# Computed values for crystals that contain oxygen: band gap and net spin moment per atom

Calculations with r2SCAN+rVV10 in the unnamed plane-wave code gave the band gap and net spin moment per atom of 8 crystals that contain oxygen. The table below shows the results.

| crystal | structure | band gap (eV) | net moment per atom (μB) |
|---|---|---|---|
| MnO | R-3m | 1.7 | 0.000 |
| Ni3SO6 | R3 | 1.6 | 0.600 |
| La2ScFeO6 | R-3 | 1.5 | 0.500 |
| Sr2CuTeO6 | I4/m | 0.8 | 0.100 |
| MgCd3Cu2O6 | P31m | 0.0 | 0.167 |
| Lu2ZrCoO6 | Fm-3m | 0.0 | 0.300 |
| SrLaFe2O5 | P4/mmm | 0.0 | 0.958 |
| Sr2TiFeO6 | P4/mmm | 0.0 | 0.380 |

No clear link between the band gap and the net spin moment per atom appears in these data. The 3 crystals that contain strontium have a mean band gap of 0.3 eV. The others have a mean of 1.0 eV.